Calculated mean nearest-neighbour distance, layer spacing and interlayer binding energy for sheets that contain molybdenum

The table lists mean nearest-neighbour distance, layer spacing and interlayer binding energy for 6 sheets that contain molybdenum. I calculated every value with PBE+D3(BJ), running GPAW.

| crystal | form | mean nearest-neighbour distance (Å) | layer spacing (Å) | binding energy of the two layers (J/m²) |
|---|---|---|---|---|
| MoSeS | parallel, Se over Mo | 2.4459 | 6.21 | 0.516 |
| MoTeS | parallel, S over Mo | 2.5157 | 6.36 | 0.596 |
| MoSe2 | turned 180°, Se over Mo | 2.5274 | 6.38 | 0.541 |
| MoS2 | parallel, S over S | 2.4013 | 6.66 | 0.332 |
| MoTeSe | turned 180°, Te over Se | 2.5951 | 7.25 | 0.374 |
| MoTe2 | turned 180°, Te over Te | 2.7124 | 7.59 | 0.360 |

Of all the crystals here, MoTeS has the highest interlayer binding energy (0.596 J/m²) and MoS2 the lowest (0.332 J/m²). Where the layer spacing is larger, the interlayer binding energy tends to be lower. Compare MoTeS with MoSeS. The layer spacing of MoTeS is larger (6.36 Å against 6.21 Å), and still its interlayer binding energy of 0.596 J/m² is higher than that of MoSeS, which is 0.516 J/m².